We consider 13 crystals of space group P-6m2. Their volume per atom and density were computed in SIESTA at the PBE level and are listed below. With PBE, calculated volumes are usually a little larger than measured ones, and densities a little lower.

| crystal | volume per atom (Å³) | density (g/cm³) |
|---|---|---|
| Ni4SiSn | 12.729 | 8.30 |
| ZnSnN2 | 13.535 | 6.51 |
| Li7Mg | 19.901 | 0.76 |
| HfTiN2 | 10.784 | 9.79 |
| Ta2Nb3N5 | 10.984 | 10.74 |
| BaAgBi | 34.715 | 7.24 |
| AlIn3 | 25.597 | 6.02 |
| LaY2 | 34.315 | 5.11 |
| Cd2Ni6HgPb3 | 18.330 | 10.56 |
| HfMo5N6 | 10.483 | 9.80 |
| HfTa2N3 | 11.347 | 14.21 |
| Zn3Ga2Ag3 | 16.380 | 8.35 |
| HfWN2 | 11.054 | 14.66 |

Of all entries, HfWN2 has the highest density (14.66 g/cm³). At the other end stands Li7Mg, with 0.76 g/cm³. On the whole, the volume per atom is smaller where the density is higher. This is a tendency, not a law.

Not every pair follows this. BaAgBi has a density of 7.24 g/cm³, and Li7Mg one of 0.76 g/cm³. The volume per atom of BaAgBi is larger, however, at 34.715 Å³ compared with 19.901 Å³. Why is BaAgBi denser than Li7Mg, when its volume per atom is larger? The answer lies in the mean atomic mass, 151 u for BaAgBi and 9 u for Li7Mg. Density is this mass divided by the volume per atom.